Crystals that contain tellurium: densities of states near the Fermi level

Using SIESTA 5.4.2 with optB88-vdW, we computed the densities of states near the Fermi level of 8 crystals that contain tellurium. The table summarizes the results. Structural relaxation was done separately, with r2SCAN+D3(BJ). No calculation is needed for the mean atomic mass, which the formula fixes.

<table>
<tr><th>crystal</th><th>structure</th><th>DOS within 0.2 eV of the Fermi level (states/eV per atom)</th><th>mean atomic mass (u)</th></tr>
<tr><td>Hf3Te2</td><td>I4/mmm</td><td>0.463</td><td>158.1</td></tr>
<tr><td>HfPtTe4</td><td>P2/m</td><td>0.362</td><td>147.3</td></tr>
<tr><td>Pt3Te4Se2</td><td>Cm</td><td>0.338</td><td>139.3</td></tr>
<tr><td>HfTeSe</td><td>P2_1/m</td><td>0.099</td><td>128.4</td></tr>
<tr><td>Sb2AsTe2</td><td>C2/m</td><td>0.199</td><td>114.7</td></tr>
<tr><td>SnTeSe</td><td>P2_1/m</td><td>0.167</td><td>108.4</td></tr>
<tr><td>YNbTe2Se2</td><td>P-6m2</td><td>0.975</td><td>99.2</td></tr>
<tr><td>TiTeSe</td><td>P2_1/m</td><td>0.379</td><td>84.8</td></tr>
</table>

In this set, the density of states near the Fermi level is highest for YNbTe2Se2 (0.975 states/eV per atom) and lowest for HfTeSe (0.099 states/eV per atom). No clear link between mean atomic mass and density of states near the Fermi level appears in these data.